Calculated minimum direct gaps for crystals that contain bismuth

We calculated minimum direct gaps for 9 crystals that contain bismuth with r2SCAN, running GPAW. The values follow. Mean atomic mass needs no calculation and is derived from the formula.

| crystal | structure | mean atomic mass (u) | minimum direct gap (eV) |
|---|---|---|---|
| LaAl2BiO6 | Imm2 | 50 | 3.99 |
| KHf2BiO6 | P4/mmm | 70 | 3.30 |
| AlBiO3 | R-3c | 57 | 3.08 |
| Bi2TeO6 | Cmce | 71 | 2.03 |
| NaBiS2 | R-3m | 74 | 1.92 |
| KHf2BiO6 | Fm-3m | 70 | 1.35 |
| Ag3Bi2SbSe6 | P-3m1 | 111 | 0.76 |
| ScIn3Bi2N6 | C2 | 74 | 0.76 |
| K3Bi | P6_3/mmc | 82 | 0.48 |

A larger minimum direct gap tends to go with a lower mean atomic mass, with some exceptions. The tendency fails for Bi2TeO6 and KHf2BiO6 (Fm-3m): minimum direct gap 2.03 eV against 1.35 eV, mean atomic mass 71 u against 70 u. The crystal with the larger minimum direct gap, Bi2TeO6, has the higher mean atomic mass. Mean minimum direct gap: 2.75 eV for the 5 crystals that contain oxygen, 0.98 eV for the others. Minimum direct gap ranges from 0.48 eV for K3Bi to 3.99 eV for LaAl2BiO6.